## Calculated maximum shift of a host atom, density of states near the Fermi level and defect formation energy for point defects in crystals that contain oxygen

The table below lists the maximum shift of a host atom, density of states near the Fermi level and defect formation energy of 17 point defects in crystals that contain oxygen, all calculated with PBEsol in the unnamed plane-wave code.

| crystal | crystal structure | defect | max. shift of a host atom (Å) | DOS within 0.4 eV of the Fermi level (states/eV per atom) | defect formation energy (eV) |
|---|---|---|---|---|---|
| Ba3TiTa2O9 | P-3m1 | Ta vacancy, cell of 44 atoms | 0.251 | 0.14 | 2.09 |
| Ba6NO3F2 | C2/m | Ba vacancy (site 2 of 2), cell of 35 atoms | 0.403 | 0.14 | 0.97 |
| Ba2LuCu3O6 | P4/mmm | Lu interstitial, cell of 49 atoms | 0.747 | 0.17 | -0.67 |
| NaTiWO4 | – | Na vacancy, sheet, cell of 27 atoms | 0.090 | 0.36 | 0.07 |
| Zr4O | R-3 | O interstitial, cell of 31 atoms | 0.041 | 0.64 | 0.33 |
| TiTaNbO6 | C2/m | Ta vacancy (site 2 of 2), cell of 35 atoms | 0.321 | 0.20 | 2.50 |
| Nb2VWO8 | Cmm2 | Nb vacancy (site 2 of 2), cell of 23 atoms | 0.355 | 0.25 | 3.73 |
| ZnCuO2 | P3m1 | O vacancy (site 1 of 6), cell of 47 atoms | 0.455 | 0.59 | 1.67 |
| VPbO3 | P4mm | O vacancy (2-fold site), cell of 29 atoms | 0.217 | 0.41 | 4.40 |
| Ba2ScPbO6 | Fm-3m | Ba vacancy, cell of 29 atoms | 0.165 | 0.89 | 9.46 |
| Cu6SnO8 | Fm-3m | Sn-on-Cu antisite, cell of 30 atoms | 0.091 | 0.44 | -0.65 |
| IrWO5 | Amm2 | O vacancy (next to 2 Ir and 1 W), cell of 27 atoms | 0.249 | 0.30 | 2.46 |
| RuWO4 | P-42_1m | O vacancy (next to 1 Ru and 2 W), cell of 23 atoms | 0.265 | 0.28 | 4.68 |
| Hf6O | P-31c | O vacancy, cell of 41 atoms | 0.014 | 0.66 | 0.12 |
| SrGeO3 | cubic perovskite | Sr vacancy, cell of 39 atoms | 0.083 | 0.33 | 8.82 |
| Ba2NaTa3O9 | P-3m1 | Ba interstitial, cell of 31 atoms | 0.743 | 0.21 | 9.47 |
| LaCu7O12 | Im-3 | Cu vacancy (6-fold site), cell of 39 atoms | 0.166 | 0.55 | 3.67 |

- There is a tendency in the table: a higher density of states near the Fermi level mostly comes with a smaller maximum shift of a host atom.
- Compare the O vacancy in ZnCuO2 with the O vacancy in IrWO5. Although the O vacancy in ZnCuO2 has a higher density of states near the Fermi level (0.59 states/eV per atom versus 0.30 states/eV per atom), its maximum shift of a host atom is larger (0.455 Å versus 0.249 Å).
- Another exception appears when the Cu vacancy in LaCu7O12 is compared with the Sr vacancy in SrGeO3. Although the Cu vacancy in LaCu7O12 has the higher density of states near the Fermi level of the two (0.55 states/eV per atom versus 0.33 states/eV per atom), its maximum shift of a host atom of 0.166 Å is larger than the value of 0.083 Å found for the Sr vacancy in SrGeO3.
- For the 3 crystals that contain tantalum, the density of states near the Fermi level averages 0.18 states/eV per atom, compared with 0.43 states/eV per atom for all the others.

All defects here carry no charge. Their energies are given for atoms exchanged with the pure elements.